## A table of crystals of two elements with their mean nearest-neighbour distance, elastic constant C33, formation energy and elastic constant C44

Here we collect 9 crystals of two elements together with their mean nearest-neighbour distance, elastic constant C33, formation energy and elastic constant C44. Every value was calculated with SevenNet-l3i5, using SevenNet.

| crystal | mean nearest-neighbour distance (Å) | C33 (GPa) | formation energy (eV/atom) | C44 (GPa) |
|---|---|---|---|---|
| NiRu5 (P-3m1) | 2.650 | 442.2 | 0.078 | 66 |
| CoRh (P3m1) | 2.529 | 353.6 | 0.057 | 69 |
| Nb3N2 (R-3m) | 2.197 | 294.0 | −0.812 | 73 |
| Gd2O3 (P-4m2) | 2.317 | 186.2 | −3.267 | 23 |
| IrPb (P6/mmm) | 2.857 | 135.1 | 0.246 | 17 |
| Nb5Se4 (I4/m) | 2.659 | 130.8 | −0.676 | 45 |
| Si5Sn (P3m1) | 2.416 | 127.7 | 0.123 | 34 |
| Nb2Se5 (I4/mmm) | 2.497 | 44.5 | −0.299 | 6 |
| Bi3Sb5 (R3m) | 2.979 | 43.5 | −0.008 | 16 |

On the whole, the elastic constant C33 is higher where the elastic constant C44 is higher, although this is a tendency and not a strict rule. One exception: Nb3N2 has a higher elastic constant C44 than NiRu5 (73 GPa against 66 GPa), while its elastic constant C33 is lower (294.0 GPa against 442.2 GPa).

Nb5Se4 and Gd2O3 also go against the tendency. Although Nb5Se4 has the higher elastic constant C44 (45 GPa compared with 23 GPa), its elastic constant C33 (130.8 GPa) is lower than that of Gd2O3 (186.2 GPa). Of all the crystals in the table, NiRu5 has the highest elastic constant C33, 442.2 GPa, and Bi3Sb5 the lowest, 43.5 GPa.